## Table of Young's modulus, bulk modulus, entropy at 298 K and elastic constant C11 for crystals of two elements

The following table gives the Young's modulus, bulk modulus, entropy at 298 K and elastic constant C11 of 6 crystals of two elements. The values are results of PBEsol calculations carried out in Quantum ESPRESSO 7.5.

| crystal | Young's modulus (GPa) | bulk modulus (GPa) | entropy at 298 K (J/(K·mol of atoms)) | C11 (GPa) |
|---|---|---|---|---|
| NaAg2 (cubic Laves) | 72.5 | 58.2 | 41.8 | 85.7 |
| BaSi2 (P4_332) | 88.5 | 59.0 | 32.6 | 90.8 |
| ScRh3 (Cu3Au type) | 246.1 | 213.6 | 32.8 | 284.8 |
| GaIr (CsCl type) | 144.5 | 246.8 | 34.9 | 286.5 |
| RuSe2 (Pa-3) | 255.8 | 161.7 | 26.8 | 348.6 |
| GaMo3 (Pm-3n) | 328.1 | 249.2 | 28.1 | 461.8 |

Sorting the table by entropy at 298 K shows the Young's modulus decreasing for the most part. An exception is ScRh3: its entropy at 298 K is higher than that of BaSi2 (32.8 J/(K·mol of atoms) against 32.6 J/(K·mol of atoms)), yet its Young's modulus is higher (246.1 GPa against 88.5 GPa).